A table of formation energy, band gap, density and mean nearest-neighbour distance for crystals of two elements

The table below collects the formation energy, band gap, density and mean nearest-neighbour distance of 7 crystals of two elements, all of them calculated with vdW-DF-C09 in SIESTA 5.4.2.

\begin{tabular}{lrrrr}
\hline
crystal & formation energy (eV/atom) & band gap (eV) & density (g/cm³) & mean nearest-neighbour distance (Å) \\
\hline
Si3N4 (P6\_3/m) & -1.41 & 4.1 & 3.13 & 1.7465 \\
Si3Ge5 (R3m) & 0.02 & 0.4 & 4.16 & 2.4226 \\
GaSe (P6\_3/mmc) & -0.58 & 0.8 & 5.05 & 2.4667 \\
GaSe (P6\_3mc) & -0.59 & 0.7 & 4.97 & 2.4726 \\
ZrRh (CsCl type) & -0.78 & 0.0 & 9.30 & 2.8234 \\
Ag9Au5 (P3m1) & -0.02 & 0.0 & 13.61 & 2.8755 \\
Ag9Sn5 (P3m1) & 0.10 & 0.0 & 9.04 & 2.9168 \\
\hline
\end{tabular}

A tendency can be seen between the two properties, in that a larger mean nearest-neighbour distance usually comes with a smaller band gap. The tendency does not hold everywhere. Compared with Si3Ge5, GaSe (P6_3/mmc) has the larger mean nearest-neighbour distance (2.4667 Å against 2.4226 Å) but a band gap that is larger, 0.8 eV against 0.4 eV.